**Calculated band gap, ionisation energy and electron affinity for films with (11-20) faces**

This table gives the band gap, ionisation energy and electron affinity of 14 films with (11-20) faces. The values are results of calculations with HSE06@PBE in GPAW 26.7.0. The crystal structures had been relaxed beforehand with PBEsol.

| crystal | crystal structure | film | band gap (eV) | ionisation energy (eV) | electron affinity (eV) |
|---|---|---|---|---|---|
| GaAlP2(11-20) | R3m | 7.7 Å | 1.989 | 6.0 | 4.02 |
| AlIn2As3(11-20) | P3m1 | 8.4 Å | 1.735 | 5.4 | 3.70 |
| ZnSiN2(11-20) | P3m1 | 9.1 Å | 2.542 | 6.1 | 3.61 |
| AlAs(11-20) | wurtzite | 8.0 Å | 2.349 | 5.9 | 3.56 |
| MgZnO2(11-20) | R-3m | 6.0 Å | 2.792 | 6.2 | 3.45 |
| ZnSe(11-20) | wurtzite | 6.0 Å | 3.326 | 6.6 | 3.25 |
| KBiS2(11-20) | R-3m | 6.1 Å | 1.356 | 4.6 | 3.24 |
| Zn2SeS(11-20) | P3m1 | 7.8 Å | 3.499 | 6.7 | 3.22 |
| Mg3TeSeS(11-20) | P3m1 | 10.6 Å | 2.942 | 6.0 | 3.09 |
| ZnS(11-20) | wurtzite | 3.8 Å | 4.313 | 7.1 | 2.83 |
| Si(11-20) | P6_3/mmc | 5.7 Å, H-capped | 2.891 | 5.6 | 2.74 |
| BN(11-20) | wurtzite | 6.4 Å | 5.069 | 7.4 | 2.29 |
| AlN(11-20) | P6_3/mmc | 9.9 Å | 3.222 | 5.5 | 2.29 |
| BaCa2S3(11-20) | P-3m1 | 4.1 Å | 3.735 | 5.3 | 1.60 |

Of all entries, BN(11-20) has the largest band gap (5.069 eV). At the other end stands KBiS2(11-20), with 1.356 eV. An inverse trend is visible. Crystals with a larger band gap mostly show a smaller electron affinity. ZnSiN2(11-20) is an exception. Its band gap is larger than that of KBiS2(11-20) (2.542 eV against 1.356 eV). Yet its electron affinity, 3.61 eV, is larger than that of KBiS2(11-20), 3.24 eV. The 4 crystals that contain aluminium have a mean band gap of 2.324 eV. For the others, the mean is 3.247 eV.